This table covers densities of states near the Fermi level for 11 crystals that contain germanium. The numbers come from calculations. They were run in the unnamed plane-wave code with r2SCAN. Before these calculations, the structures were relaxed. The method for that step was PBEsol. The mean atomic mass is known from the formula alone. The calculations do not produce it.

```
crystal     structure  DOS within 0.2 eV of the Fermi level (states/eV per atom)  mean atomic mass (u)
CoRuSiGe         P2_1                                                       0.09                    65
InGeSbSe4       I-4m2                                                       0.16                    89
PdPt3Si3Ge         Pm                                                       0.23                   106
PdPtGe2        Pmn2_1                                                       0.23                   112
Ni4Si3Ge           Pm                                                       0.24                    49
NiPdSiGe       Pmn2_1                                                       0.28                    66
HfMnGe          P-62m                                                       0.33                   102
Ir2Si2Ge       I4/mmm                                                       0.34                   103
CoCuGe2        Pmn2_1                                                       0.37                    67
YCo2Ge2        I4/mmm                                                       0.48                    70
LaScGe         I4/mmm                                                       1.13                    85
```

The top value of the density of states near the Fermi level belongs to LaScGe: 1.13 states/eV per atom. The bottom value belongs to CoRuSiGe: 0.09 states/eV per atom. Sort the crystals by density of states near the Fermi level. The mean atomic mass then shows no clear order.